9 crystals of space group P3m1 that contain sulfur, lattice parameter a and formation energy. All values calculated with PBE+D3(BJ) in GPAW 26.7.0.

| crystal | a (Å) | formation energy (eV/atom) |
|---|---|---|
| VRe3Se3S5 | 3.17 | −0.4544 |
| LiInS2 | 3.98 | −0.9598 |
| Ga4Tl4Se5S3 | 3.88 | −0.3575 |
| ZrTi2Se5S | 3.55 | −1.2430 |
| LiGaSeS | 3.87 | −0.7024 |
| TiPtS4 | 3.47 | −0.9133 |
| ZrReMo2S8 | 3.26 | −0.9294 |
| In8Te2Se5S | 4.08 | −0.4299 |
| Re2W2Se5S3 | 3.21 | −0.4609 |

Of the crystals listed, Ga4Tl4Se5S3 has the highest formation energy and ZrTi2Se5S the lowest. Lattice parameter a and formation energy show no clear relation in this table.